The following table contains calculated values of the gap between filled and empty levels and defect formation energy for 8 point defects in crystals that contain lutetium. The calculations were carried out in VASP with PBE.

```
crystal     crystal structure                                             defect  gap between filled and empty levels (eV)  defect formation energy (eV)
LuNiSb           half-Heusler                   O interstitial, cell of 25 atoms                                       0.2                         -1.33
LuAlO3                     Cm         Lu vacancy (7-fold site), cell of 29 atoms                                       0.0                         11.73
LuYAl2O6                 Imm2                       Al vacancy, cell of 39 atoms                                       0.0                         11.94
LuBi2ClO4              P4/mmm                       Bi vacancy, cell of 31 atoms                                       0.0                          6.62
LuYO3                     R32          O vacancy (site 1 of 2), cell of 29 atoms                                       1.3                          6.62
RbLuSO                    R3m                  Rb interstitial, cell of 29 atoms                                       0.0                          4.68
LuGaIn2O6                  R3                In-on-Ga antisite, cell of 40 atoms                                       2.0                          0.64
La2Lu2Y2O9               P3m1  Lu-on-La antisite (site 2 of 2), cell of 45 atoms                                       3.8                         -0.28
```

A larger gap between filled and empty levels tends to go with a lower defect formation energy in this table. This does not hold for the In-on-Ga antisite in LuGaIn2O6 and the O interstitial in LuNiSb. The gap between filled and empty levels of the In-on-Ga antisite in LuGaIn2O6 is larger (2.0 eV against 0.2 eV), but its defect formation energy is higher (0.64 eV against -1.33 eV). The 3 crystals that contain yttrium have a mean gap between filled and empty levels of 1.7 eV, the others one of 0.4 eV. The defects are neutral, and their energies refer to atoms exchanged with the pure elements.